Listed here are 9 crystals that contain cobalt together with their degree of spin polarisation near the Fermi level and density of states near the Fermi level, as calculated in GPAW 26.7.0 at the WC level. These calculations start from structures that had already been relaxed with PBE. The mean atomic mass is not a calculated result but follows directly from the formula.

\begin{tabular}{lrrr}
\hline
crystal & mean atomic mass (u) & degree of spin polarisation (\%) & DOS within 0.2 eV of the Fermi level (states/eV per atom) \\
\hline
LaCo2P2 (I4/mmm) & 63.74 & 34.5 & 0.729 \\
Co6WMo (P-6m2) & 79.17 & 2.7 & 0.883 \\
Co3NiB2 (Fmm2) & 42.85 & 51.9 & 1.205 \\
TiFeCoNi (P4mm) & 55.33 & 56.4 & 0.897 \\
TiFeCoCu (P4mm) & 56.55 & 45.1 & 0.737 \\
CoRh (CsCl type) & 80.92 & 67.9 & 1.578 \\
FeCo9 (P-6m2) & 58.62 & 56.9 & 0.971 \\
CoPt (CsCl type) & 127.01 & 85.3 & 1.686 \\
Co2SiGe (Pmn2\_1) & 54.65 & 23.2 & 0.580 \\
\hline
\end{tabular}

Where the density of states near the Fermi level is higher, the degree of spin polarisation near the Fermi level is usually higher too, although the relation is not strict. Compare Co6WMo and LaCo2P2: the density of states near the Fermi level is higher for Co6WMo (0.883 states/eV per atom as opposed to 0.729 states/eV per atom), yet the degree of spin polarisation near the Fermi level of Co6WMo is lower, at 2.7 % against 34.5 %. The density of states near the Fermi level of Co6WMo, 0.883 states/eV per atom, is close to that of TiFeCoNi, 0.897 states/eV per atom. Their degree of spin polarisation near the Fermi level, however, is quite different, at 2.7 % and 56.4 %.